So what's in the table: 7 silver-doped crystals that contain molybdenum, with density of states near the Fermi level and substitution energy for each, worked out using PBEsol in VASP.

| crystal | crystal structure | defect | DOS within 0.4 eV of the Fermi level (states/eV per atom) | substitution energy (eV) |
|---|---|---|---|---|
| MoN | P6_3/mmc | Ag-doped, cell of 32 atoms | 0.4 | 4.3 |
| Ta2W2Mo | R3m | Ag-doped, cell of 35 atoms | 0.6 | 2.5 |
| TaWMo2 | Heusler | Ag-doped, cell of 32 atoms | 0.5 | 2.2 |
| AlPtMo6 | Pm-3 | Ag-doped, cell of 32 atoms | 0.7 | 2.2 |
| Ir3Mo | P6_3/mmc | Ag-doped, cell of 24 atoms | 0.7 | 2.1 |
| PtIrMo6 | Pm-3 | Ag-doped, cell of 32 atoms | 1.0 | 1.9 |
| Zn7Mo | Fm-3m | Ag-doped, cell of 32 atoms | 0.3 | -0.2 |

Between density of states near the Fermi level and substitution energy there's no clear relation in this table. The defect energies are for neutral defects, with atoms exchanged with the pure elements.